Table of density and volume per atom for crystals of two elements

Listed here are 9 crystals of two elements with their density and volume per atom. These are calculated values, obtained with mBEEF in GPAW, not measurements. The mean atomic mass is not a result of the calculations. It follows directly from the chemical formula.

```
crystal           density (g/cm³)  mean atomic mass (u)  volume per atom (Å³)
CdS (wurtzite)               4.66                  72.2                 25.75
HfS2 (CdI2 type)             5.80                  80.9                 23.16
MoTe2 (P6_3/mmc)             6.78                 117.0                 28.68
ZnS (wurtzite)               4.06                  48.7                 19.94
ZrS2 (CdI2 type)             3.41                  51.8                 25.21
MoSe2 (P6_3/mmc)             6.14                  84.6                 22.89
GaN (wurtzite)               5.93                  41.9                 11.73
CuO (P4_2/mmc)               5.96                  39.8                 11.09
SiC (wurtzite)               3.22                  20.0                 10.33
```

The largest volume per atom in the table belongs to MoTe2 (28.68 Å³). The smallest volume per atom belongs to SiC (10.33 Å³). The mean atomic mass and the volume per atom tend to go together here. Where the mean atomic mass is higher, the volume per atom is mostly larger as well. Compare MoSe2 with CdS: the mean atomic mass of MoSe2 is higher (84.6 u against 72.2 u), while its volume per atom is smaller (22.89 Å³ against 25.75 Å³). This runs against the tendency. Averaged over the 4 crystals that contain sulfur, the volume per atom is 23.52 Å³, compared with 16.94 Å³ for the rest.